### Point defects in crystals that contain vanadium: maximum atomic spin moment and gap between filled and empty levels

The table lists the maximum atomic spin moment and gap between filled and empty levels of 7 point defects in crystals that contain vanadium, all calculated with PBE in SIESTA 5.4.2. All structures here are relaxed beforehand with PBEsol.

<table>
<tr><th>crystal</th><th>crystal structure</th><th>defect</th><th>max. spin moment of an atom (μB)</th><th>gap between filled and empty levels (eV)</th></tr>
<tr><td>Na3VO4</td><td>I-42m</td><td>V vacancy, cell of 31 atoms</td><td>0.3</td><td>0.790</td></tr>
<tr><td>YVO4</td><td>I4_1/amd</td><td>V vacancy, cell of 35 atoms</td><td>0.4</td><td>0.817</td></tr>
<tr><td>Ta3VO10</td><td>Amm2</td><td>10% N</td><td>0.7</td><td>0.751</td></tr>
<tr><td>VTl3S4</td><td>I-43m</td><td>I-doped, cell of 32 atoms</td><td>0.9</td><td>0.000</td></tr>
<tr><td>VCoNiSi3</td><td>R3m</td><td>Co-on-Si antisite (next to 3 Co and 1 Ni), cell of 24 atoms</td><td>1.0</td><td>0.251</td></tr>
<tr><td>VAlSe4</td><td>I-4</td><td>V-on-Al antisite, +1.2% biaxial strain in the (001) plane, cell of 30 atoms</td><td>1.0</td><td>0.000</td></tr>
<tr><td>V2CoO6</td><td>C2/m</td><td>F interstitial, cell of 28 atoms</td><td>2.6</td><td>0.000</td></tr>
</table>

On the whole, the crystals with the larger maximum atomic spin moment have the smaller gap between filled and empty levels. The Co-on-Si antisite in VCoNiSi3 and I-doped VTl3S4 break the tendency. The maximum atomic spin moment is larger for the Co-on-Si antisite in VCoNiSi3 (1.0 μB, against 0.9 μB), while the gap between filled and empty levels is larger for the Co-on-Si antisite in VCoNiSi3 (0.251 eV, against 0.000 eV). The 4 crystals that contain oxygen have a mean gap between filled and empty levels of 0.590 eV, while the others average 0.084 eV.